The elastic constant C13, longitudinal speed of sound and shear modulus given here for 12 crystals of four elements were obtained by calculation, with PET-OMat-S as the method and UPET 0.3.1 as the code. No calculation is needed for the mean atomic mass, since it follows from the formula alone.

| crystal | C13 (GPa) | mean atomic mass (u) | longitudinal speed of sound (km/s) | shear modulus (GPa) |
|---|---|---|---|---|
| NaLaPI (P4/mmm) | 9.39 | 79.9 | 4.02 | 23 |
| BaSrPCl (P4/mmm) | 11.53 | 72.8 | 4.09 | 21 |
| Ga3InBBi5 (R3m) | 23.71 | 138.0 | 2.88 | 16 |
| ZnInAsSe (R3m) | 28.31 | 83.5 | 3.99 | 24 |
| GaAgHg2Se4 (I-42m) | 38.72 | 111.8 | 3.16 | 16 |
| MgCu2SiSe4 (I-42m) | 49.21 | 61.9 | 4.52 | 25 |
| TaMn6PtN2 (P4/mmm) | 67.86 | 73.4 | 4.83 | 87 |
| La3Al2FeO9 (P4/mmm) | 88.16 | 44.7 | 6.83 | 114 |
| Hf6VSiC4 (P-6m2) | 93.31 | 99.8 | 5.16 | 104 |
| CuPtSeO (R3m) | 101.61 | 88.4 | 4.09 | 37 |
| Hf2TiSiO8 (I-4m2) | 138.64 | 46.7 | 6.82 | 77 |
| Hf3VWC5 (R3m) | 157.97 | 83.0 | 6.44 | 180 |

The highest longitudinal speed of sound in this set belongs to La3Al2FeO9 (6.83 km/s), and the lowest longitudinal speed of sound belongs to Ga3InBBi5 (2.88 km/s). Comparing the columns shows that a higher longitudinal speed of sound mostly accompanies a higher shear modulus, even if the pattern has exceptions.

One exception is ZnInAsSe compared with BaSrPCl. Although the shear modulus of ZnInAsSe is higher, at 24 GPa against 21 GPa, its longitudinal speed of sound of 3.99 km/s is lower than the 4.09 km/s of BaSrPCl. For the 3 entries that contain hafnium, the longitudinal speed of sound averages 6.14 km/s, compared with 4.27 km/s for all other entries.